The table lists 11 films with (110) faces that contain phosphorus together with their surface energy and band gap. All values were calculated with PBE in VASP.

| crystal | crystal structure | film | surface energy (J/m²) | band gap (eV) |
|---|---|---|---|---|
| MoAsP(110) | Cmc2_1 | 12.4 Å | 1.606 | 0.00 |
| AlP(110) | zinc blende | 13.6 Å | 0.896 | 1.09 |
| ZnGeP2(110) | I-42d | 3.9 Å | 0.569 | 1.33 |
| MgGeP2(110) | I-42d | 8.2 Å | 0.692 | 1.04 |
| InP(110) | rock salt | 5.9 Å | 0.703 | 0.00 |
| NbP(110) | I4_1md | 10.6 Å | 2.172 | 0.00 |
| K3GaP2(110) | C2/c | 21.8 Å | 0.201 | 1.14 |
| Li2GaPTe(110) | P4/mmm | 5.1 Å | 0.284 | 0.00 |
| Ba3ZnP2S(110) | P4/mmm | 13.2 Å | 0.313 | 0.43 |
| LiPN2(110) | I-42d | 6.4 Å | 1.820 | 3.00 |
| Nb4PBr(110) | P4mm | 9.5 Å | 1.028 | 0.00 |

Put the band gap column next to the surface energy column and no pattern appears. In this set there is no clear link between them.